The table below lists the volume per atom and density of 10 crystals of two elements, calculated with PBE+D3(BJ) in ABINIT. The mean atomic mass depends only on the formula, so it is not a result of the calculations.

| crystal | structure | mean atomic mass (u) | volume per atom (Å³) | density (g/cm³) |
|---|---|---|---|---|
| K2H | antifluorite | 26.40 | 31.5 | 1.4 |
| TiAl3 | I4/mmm | 32.20 | 15.3 | 3.5 |
| SiP | CsCl type | 29.53 | 13.6 | 3.6 |
| MoS2 | P-3m1 | 53.36 | 16.9 | 5.2 |
| FeO | rock salt | 35.92 | 9.8 | 6.1 |
| LaN | P4/nmm | 76.46 | 17.7 | 7.2 |
| NbRh | P4/mmm | 97.91 | 15.3 | 10.6 |
| TiAu | WC type | 122.42 | 16.6 | 12.3 |
| PtSn | NiAs type | 156.90 | 20.2 | 12.9 |
| TaRu | P4/mmm | 141.01 | 15.5 | 15.1 |

At the two ends of the volume per atom range stand K2H, at the top with 31.5 Å³, and FeO, at the bottom with 9.8 Å³. Across the table, the volume per atom does not follow the mean atomic mass in any obvious way.